The table lists the bulk modulus, minimum optical phonon frequency and mean nearest-neighbour distance of 8 crystals that contain titanium. All values were calculated with PET-MAD-S 1.6 in UPET.

```json
[
  {"crystal": "TiNbRu2O8", "structure": "P2/m", "bulk modulus (GPa)": 217.9, "min. optical phonon at Γ (cm⁻¹)": -119.8, "mean nearest-neighbour distance (Å)": 1.97},
  {"crystal": "Ti2VWSi8", "structure": "C222", "bulk modulus (GPa)": 160.4, "min. optical phonon at Γ (cm⁻¹)": 158.7, "mean nearest-neighbour distance (Å)": 2.50},
  {"crystal": "TiAlMo2C2", "structure": "P6_3/mmc", "bulk modulus (GPa)": 184.6, "min. optical phonon at Γ (cm⁻¹)": 61.2, "mean nearest-neighbour distance (Å)": 2.24},
  {"crystal": "HfTiMo2S8", "structure": "C2/m", "bulk modulus (GPa)": 51.7, "min. optical phonon at Γ (cm⁻¹)": -119.4, "mean nearest-neighbour distance (Å)": 2.44},
  {"crystal": "TiMoGe2", "structure": "P4mm", "bulk modulus (GPa)": 144.1, "min. optical phonon at Γ (cm⁻¹)": 131.1, "mean nearest-neighbour distance (Å)": 2.66},
  {"crystal": "TiTaNb2", "structure": "Heusler", "bulk modulus (GPa)": 125.2, "min. optical phonon at Γ (cm⁻¹)": 127.2, "mean nearest-neighbour distance (Å)": 2.85},
  {"crystal": "TiZnCu2Se4", "structure": "I-42m", "bulk modulus (GPa)": 67.6, "min. optical phonon at Γ (cm⁻¹)": 63.0, "mean nearest-neighbour distance (Å)": 2.42},
  {"crystal": "TiNbAl6", "structure": "Cmmm", "bulk modulus (GPa)": 110.3, "min. optical phonon at Γ (cm⁻¹)": 148.5, "mean nearest-neighbour distance (Å)": 2.70}
]
```

There is a tendency for mean nearest-neighbour distance and minimum optical phonon frequency to move in the same direction. Crystals with a larger mean nearest-neighbour distance mostly show a higher minimum optical phonon frequency. TiTaNb2 and Ti2VWSi8 run against this trend. TiTaNb2 has the larger mean nearest-neighbour distance (2.85 Å against 2.50 Å). Yet its minimum optical phonon frequency is lower, at 127.2 cm⁻¹ against 158.7 cm⁻¹. The phonon frequencies below follow the usual convention. Imaginary frequencies are written with a negative sign. Any such frequency indicates that the structure is unstable in this form.